This table holds ionisation energy, band gap and electron affinity for 11 single layers. The values come from PW91 calculations run in VASP 6.6.1. Before these calculations, the structures were relaxed with PBEsol.

```
crystal      ionisation energy (eV)  band gap (eV)  electron affinity (eV)
AlClO                           7.9          5.937                     2.0
MgGeI4                          5.8          2.463                     3.3
MoTe2                           4.9          1.218                     3.7
Mo3Te2Se4                       5.1          1.401                     3.7
MoSe2                           5.4          1.585                     3.8
Al4Ga2Se5S                      6.0          2.180                     3.8
CdGeI4                          5.9          1.992                     3.9
Al6Se5S                         6.0          2.080                     3.9
ZnGeI4                          5.6          1.597                     4.0
In12TeSe10S                     6.0          1.737                     4.2
HgGeI4                          5.9          1.018                     4.8
```

Of all entries, AlClO has the largest band gap (5.937 eV) and HgGeI4 the smallest band gap (1.018 eV). Crystals with a larger band gap mostly have a higher ionisation energy as well. Compare MgGeI4 with In12TeSe10S. With 2.463 eV, MgGeI4 has a larger band gap than In12TeSe10S (1.737 eV), and still its ionisation energy of 5.8 eV is lower than that of In12TeSe10S, which is 6.0 eV. Another case that does not fit is MoSe2 compared with HgGeI4. With 1.585 eV, MoSe2 has a larger band gap than HgGeI4 with 1.018 eV, and still the ionisation energy of MoSe2 (5.4 eV) is lower than that of HgGeI4 (5.9 eV). Of the crystals in the table, 3 contain aluminium. Their mean band gap is 3.399 eV, and that of the others is 1.626 eV.